**Results for crystals that contain palladium: Debye temperature, minimum optical phonon frequency and longitudinal speed of sound**

This memo covers 13 crystals that contain palladium. For each, Debye temperature, minimum optical phonon frequency and longitudinal speed of sound were calculated with MACE-MPA-0, using MACE 0.3.16.

<table>
<tr><th>crystal</th><th>elastic Debye temperature (K)</th><th>min. optical phonon at Γ (cm⁻¹)</th><th>longitudinal speed of sound (km/s)</th></tr>
<tr><td>Co2NiPd (P-6m2)</td><td>451.79</td><td>95.68</td><td>5.9</td></tr>
<tr><td>CoPdSi2 (Pmc2_1)</td><td>448.18</td><td>95.95</td><td>6.0</td></tr>
<tr><td>PdPtSi2 (P2_1/m)</td><td>348.32</td><td>50.46</td><td>5.0</td></tr>
<tr><td>NiCuPd4Sn2 (Pmmm)</td><td>295.77</td><td>75.62</td><td>4.4</td></tr>
<tr><td>NiPd (NiAs type)</td><td>369.43</td><td>71.34</td><td>5.1</td></tr>
<tr><td>MnFe2Ni5Pd4 (Pmm2)</td><td>415.02</td><td>85.75</td><td>5.5</td></tr>
<tr><td>Co2PdPt (Pmmm)</td><td>385.83</td><td>92.90</td><td>5.1</td></tr>
<tr><td>FeNiPdPt (Pmm2)</td><td>361.33</td><td>73.00</td><td>5.0</td></tr>
<tr><td>La2Al4Ag3Pd3 (Amm2)</td><td>286.84</td><td>53.33</td><td>4.3</td></tr>
<tr><td>PdGeAs (half-Heusler)</td><td>157.92</td><td>121.80</td><td>3.6</td></tr>
<tr><td>MnFeNi3Pd3 (P2/m)</td><td>395.44</td><td>96.94</td><td>5.3</td></tr>
<tr><td>MnCoPd6 (P4/mmm)</td><td>328.39</td><td>90.91</td><td>4.7</td></tr>
<tr><td>Sr2MgPd2 (C2/c)</td><td>216.66</td><td>60.00</td><td>3.6</td></tr>
</table>

The Debye temperature of Co2NiPd is the highest in the set (451.79 K). The Debye temperature of PdGeAs is the lowest (157.92 K). In most cases, a higher longitudinal speed of sound goes with a higher Debye temperature. Compare CoPdSi2 and Co2NiPd. Longitudinal speed of sound: 6.0 km/s and 5.9 km/s. Debye temperature: 448.18 K and 451.79 K. So CoPdSi2 has the higher longitudinal speed of sound but the lower Debye temperature. The 4 crystals that contain cobalt have a mean Debye temperature of 403.55 K. The others average 316.30 K. Caveat: a calculated result does not mean the crystal can be made. Some of these crystals exist only on paper.